**Crystals of space group P6_3/mmc that contain nickel and their formation energy, lattice parameter a and density**

Below are 11 crystals of space group P6_3/mmc that contain nickel. The columns give their formation energy, lattice parameter a and density. These values come from PBE calculations in GPAW.

| crystal | formation energy (eV/atom) | a (Å) | density (g/cm³) |
|---|---|---|---|
| NiSi | −0.0168 | 3.9905 | 4.63 |
| NiAs | −0.0197 | 4.0463 | 6.40 |
| NiSb | 0.0452 | 4.3586 | 7.03 |
| Ni2Si | −0.4901 | 3.9169 | 7.29 |
| MnNiGe | −0.2177 | 4.0790 | 8.16 |
| FeNiGe | −0.1518 | 4.0812 | 8.44 |
| Ni2Ge | −0.2712 | 4.0273 | 8.82 |
| InNi2 | −0.0293 | 4.3099 | 9.13 |
| InCoNi | 0.1979 | 4.3416 | 9.14 |
| InNiAg | 0.1438 | 4.5811 | 9.19 |
| InNiAu | 0.0175 | 4.6015 | 11.92 |

The formation energy ranges from −0.4901 eV/atom to 0.1979 eV/atom. The low end is Ni2Si. The high end is InCoNi. Crystals with a larger lattice parameter a mostly have a higher formation energy as well. This is a tendency, not a strict rule. An exception: MnNiGe has a lattice parameter a of 4.0790 Å, above the 3.9905 Å of NiSi. Its formation energy, −0.2177 eV/atom, is lower than the −0.0168 eV/atom of NiSi. Consider the 4 crystals that contain indium. On average their formation energy is 0.0825 eV/atom. The other crystals average −0.1603 eV/atom. PBE usually gives volumes slightly larger than measured. Its densities are therefore slightly too low.